**Ionisation energy, band gap and electron affinity for a set of films that contain nitrogen**

In this exercise we examine 10 films that contain nitrogen. The table reports their ionisation energy, band gap and electron affinity, each calculated with HSE06 as implemented in VASP. All structures entered the calculations in the form obtained from an earlier relaxation with r2SCAN.

```
crystal           crystal structure    film  ionisation energy (eV)  band gap (eV)  electron affinity (eV)
Li5NCl2(11-20)                 R-3m   9.0 Å                     4.1            2.5                     1.6
YScN2(100)                   P4/nmm   8.4 Å                     3.2            0.8                     2.5
Sc3AlN4(11-20)                 R-3m   7.7 Å                     3.9            1.3                     2.6
YSc4N5(100)                    I4/m  14.4 Å                     4.0            1.2                     2.7
ScAl5N6(010)                   C2/m   8.8 Å                     5.5            1.9                     3.6
YWN3(001)                      C2/c  11.6 Å                     6.2            2.6                     3.6
YCN(010)                       C2/m   3.7 Å                     4.6            0.7                     3.9
Al2In2P3N(11-20)               P3m1   5.8 Å                     5.9            1.9                     4.0
B3P2N(100)                     Imm2   9.0 Å                     6.2            2.0                     4.2
Si2GeN4(010)                 P2_1/m   4.4 Å                     6.6            1.8                     4.8
```

Among these crystals, Si2GeN4(010) has the largest electron affinity and Li5NCl2(11-20) the smallest. A higher ionisation energy is generally accompanied by a larger electron affinity in this table.

Consider, as a counterexample, Li5NCl2(11-20) and Sc3AlN4(11-20). The ionisation energy is 4.1 eV for Li5NCl2(11-20) and 3.9 eV for Sc3AlN4(11-20), whereas the electron affinity is 1.6 eV and 2.6 eV, so the electron affinity of Li5NCl2(11-20) is smaller despite its higher ionisation energy. The mean electron affinity is 2.9 eV among the 4 crystals that contain scandium and 3.7 eV among the rest.